### Table of ionisation energy, electron affinity and band gap for films with (11-20) faces

This table gives calculated ionisation energy, electron affinity and band gap for 10 films with (11-20) faces. The method is PBEsol, and the program is GPAW with local orbitals. The crystal structures had been relaxed with r2SCAN before these calculations.

| crystal | crystal structure | film | ionisation energy (eV) | electron affinity (eV) | band gap (eV) |
|---|---|---|---|---|---|
| Li2HCl(11-20) | R-3m | 15.0 Å | 5.2 | 1.508 | 3.700 |
| Zn2BeS3(11-20) | P3m1 | 7.3 Å | 6.3 | 3.272 | 2.994 |
| SiGeSn2(11-20) | P3m1 | 4.2 Å, H-capped | 5.2 | 2.889 | 2.308 |
| ZnHgTeSe(11-20) | P3m1 | 4.3 Å | 5.6 | 3.497 | 2.122 |
| HgCdTe2(11-20) | P3m1 | 4.6 Å | 5.3 | 3.248 | 2.078 |
| YTeCl(11-20) | P6_3mc | 4.2 Å | 5.6 | 3.754 | 1.844 |
| CdS(11-20) | wurtzite | 10.3 Å | 6.1 | 4.424 | 1.701 |
| Pb3Se2S(11-20) | P-3m1 | 4.3 Å | 4.6 | 3.083 | 1.550 |
| MgHgSe2(11-20) | R3m | 6.4 Å | 5.7 | 4.229 | 1.421 |
| SiGe(11-20) | wurtzite | 9.8 Å, H-capped | 4.5 | 3.079 | 1.383 |

In general, the electron affinity is larger where the ionisation energy is higher, though not in every case. Li2HCl(11-20) and SiGe(11-20) go against the tendency. With 5.2 eV against 4.5 eV, the ionisation energy of Li2HCl(11-20) is higher, while its electron affinity, 1.508 eV, is smaller than that of SiGe(11-20), 3.079 eV.